Calculations with SevenNet-0 in SevenNet 0.13.0 provided the elastic constant C44, shear modulus and minimum optical phonon frequency for the 19 crystals that contain oxygen in the following table.

| crystal | C44 (GPa) | shear modulus (GPa) | min. optical phonon at Γ (cm⁻¹) |
|---|---|---|---|
| ZnPd3O4 (Pm-3n) | 8 | 16.07 | −301 |
| Li2NbVO6 (R3) | 15 | 18.55 | 127 |
| SnSiO4 (F-43m) | 37 | 23.74 | −115 |
| MgZnCu2O4 (P3m1) | 20 | 23.90 | 49 |
| BaZrO2F2 (R3m) | 55 | 25.64 | 62 |
| Y2O3 (P-3m1) | 65 | 37.36 | 124 |
| TaCdO3 (cubic perovskite) | 27 | 46.74 | −103 |
| ScGa2InO6 (P3m1) | 63 | 47.89 | 71 |
| LuYV2O8 (I-4) | 49 | 52.66 | 110 |
| NiSb2O6 (P-31m) | 47 | 56.98 | 100 |
| Ba2Nb3PbO9 (P4/mmm) | 48 | 65.03 | −30 |
| TiAl2BiO6 (R3) | 62 | 67.76 | 123 |
| Hf2Sb2O7 (Fd-3m) | 63 | 69.55 | −234 |
| Mg2GeSnO6 (R3) | 60 | 71.61 | 158 |
| Sr3Hf2TaO9 (P-3m1) | 90 | 72.59 | −54 |
| Si2Sb2O7 (Fd-3m) | 70 | 73.58 | −258 |
| BaZrAl2O6 (P4/mmm) | 98 | 94.95 | −244 |
| ZrHf2NbO8 (R3m) | 135 | 96.67 | 77 |
| MoTeO6 (P4/mmm) | 58 | 106.11 | −247 |

On the whole, the shear modulus follows the elastic constant C44, with a higher elastic constant C44 usually accompanied by a higher shear modulus. For Y2O3 and Ba2Nb3PbO9, the tendency is reversed. Although Y2O3 has the higher elastic constant C44 (65 GPa against 48 GPa), its shear modulus of 37.36 GPa is lower than that of Ba2Nb3PbO9, 65.03 GPa. Likewise, the pair of Sr3Hf2TaO9 and MoTeO6 does not follow the pattern, since Sr3Hf2TaO9 has the higher elastic constant C44 (90 GPa against 58 GPa) while its shear modulus (72.59 GPa) is lower than that of MoTeO6 (106.11 GPa). Split by whether they contain hafnium, the crystals give mean values of shear modulus of 79.60 GPa for the 3 that do and 51.79 GPa for those that do not. Among these crystals, the highest shear modulus belongs to MoTeO6, at 106.11 GPa, and the lowest to ZnPd3O4, at 16.07 GPa.

A negative value in the frequency columns marks an imaginary frequency. Such a value shows that the structure, in this form, is not stable.